For 9 films that contain lithium, we calculated the surface energy and mean nearest-neighbour distance with PET-MAD-S 1.6, using UPET. The results are given below.

| crystal | crystal structure | film | surface energy (J/m²) | mean nearest-neighbour distance (Å) |
|---|---|---|---|---|
| NaLiAl2S4(11-20) | P3m1 | 9.6 Å | 0.109 | 2.2811 |
| LiAg3Br4(010) | C2/m | 10.2 Å | 0.331 | 2.6894 |
| LiBi(110) | P4/mmm | 21.3 Å | 0.369 | 3.1256 |
| CaLi2(10-10) | P6_3/mmc | 10.6 Å | 0.530 | 3.2261 |
| Li2AlCuAs2(11-20) | R3m | 6.2 Å | 0.625 | 2.4702 |
| Li2Mg4CoAu(11-20) | R-3m | 6.8 Å | 1.020 | 2.6605 |
| LiZnN(110) | half-Heusler | 5.2 Å | 1.197 | 2.0400 |
| LiVO2(11-20) | R-3m | 5.5 Å | 1.409 | 1.8934 |
| LiAlO2(001) | P4_12_12 | 11.0 Å | 1.828 | 1.7638 |

The mean nearest-neighbour distance spans from 1.7638 Å for LiAlO2(001) to 3.2261 Å for CaLi2(10-10). A larger mean nearest-neighbour distance is, in most cases, accompanied by a lower surface energy. The trend does not hold for CaLi2(10-10) and NaLiAl2S4(11-20). Although the mean nearest-neighbour distance of CaLi2(10-10) is larger (3.2261 Å compared with 2.2811 Å), its surface energy is higher, at 0.530 J/m² against 0.109 J/m². LiAg3Br4(010) and Li2Mg4CoAu(11-20) are close in mean nearest-neighbour distance (2.6894 Å versus 2.6605 Å) but differ clearly in surface energy (0.331 J/m² versus 1.020 J/m²).